Maximum atomic spin moment, defect formation energy and maximum gap near the Fermi level for a set of point defects in crystals that contain nitrogen

The table lists maximum atomic spin moment, defect formation energy and maximum gap near the Fermi level for 19 point defects in crystals that contain nitrogen. All values were calculated with PBEsol in Quantum ESPRESSO.

| crystal | crystal structure | defect | max. spin moment of an atom (μB) | defect formation energy (eV) | max. gap near the Fermi level (eV) |
|---|---|---|---|---|---|
| ScN | zinc blende | N vacancy, cell of 31 atoms | 0.023 | 4.219 | 1.0 |
| YAl4GaN6 | Cm | N vacancy (site 1 of 6), cell of 35 atoms | 0.052 | 2.984 | 1.0 |
| ZrSi5N8 | I-4 | N vacancy (next to 3 Si), cell of 27 atoms | 0.075 | 4.884 | 1.2 |
| Ga2B3N5 | Cm | N vacancy (site 2 of 5), cell of 29 atoms | 0.081 | 2.862 | 1.5 |
| NaNO2 | Imm2 | Na interstitial, cell of 33 atoms | 0.085 | 0.014 | 2.2 |
| ZnSiN2 | R3m | N vacancy (next to 1 Si), cell of 27 atoms | 0.090 | 1.917 | 1.1 |
| Ba2H3NO6 | P-62m | Ba vacancy, cell of 23 atoms | 0.101 | 9.616 | 2.9 |
| ScAlIn2N4 | C2/m | N interstitial, cell of 33 atoms | 0.170 | 2.344 | 0.9 |
| BC2N | P222_1 | N vacancy, −0.8% biaxial strain in the (010) plane, cell of 63 atoms | 0.179 | 5.008 | 1.1 |
| BN | Cmc2_1 | N vacancy, +1% biaxial strain in the (11-20) plane, cell of 31 atoms | 0.185 | 8.084 | 3.4 |
| GaInN2 | Cm | N interstitial, cell of 37 atoms | 0.201 | 3.237 | 0.5 |
| GaN | zinc blende | N interstitial, cell of 33 atoms | 0.204 | 5.984 | 1.1 |
| Si2GeN4 | Cc | Si vacancy (site 1 of 2), cell of 27 atoms | 0.435 | 10.450 | 2.4 |
| GaAlN2 | Cm | Ga vacancy (site 2 of 3), cell of 35 atoms | 0.437 | 7.626 | 2.1 |
| Ga3AlN4 | P-43m | Al vacancy, cell of 31 atoms | 0.452 | 9.333 | 1.7 |
| Zn2SiGeN4 | Pc | Si vacancy, cell of 31 atoms | 0.486 | 11.437 | 1.9 |
| AlGa2N3 | Cm | Ga vacancy (site 1 of 4), cell of 23 atoms | 0.509 | 7.525 | 1.5 |
| Sc2GaN3 | P3m1 | Sc vacancy (site 1 of 4), cell of 35 atoms | 0.513 | 10.747 | 1.5 |
| Ge2N2O | Cmc2_1 | Ge vacancy, cell of 29 atoms | 0.668 | 10.212 | 1.8 |

A tendency is seen: as the maximum atomic spin moment rises, the defect formation energy mostly rises with it. Compare the N vacancy in ZnSiN2 (maximum atomic spin moment 0.090 μB, defect formation energy 1.917 eV) with the N vacancy in ScN (maximum atomic spin moment 0.023 μB, defect formation energy 4.219 eV). The N vacancy in ZnSiN2 has the larger maximum atomic spin moment, yet the lower defect formation energy. The 3 crystals that contain germanium have a mean maximum atomic spin moment of 0.530 μB, the others a mean of 0.210 μB. The defects are neutral. Their energies are for atoms exchanged with the pure elements.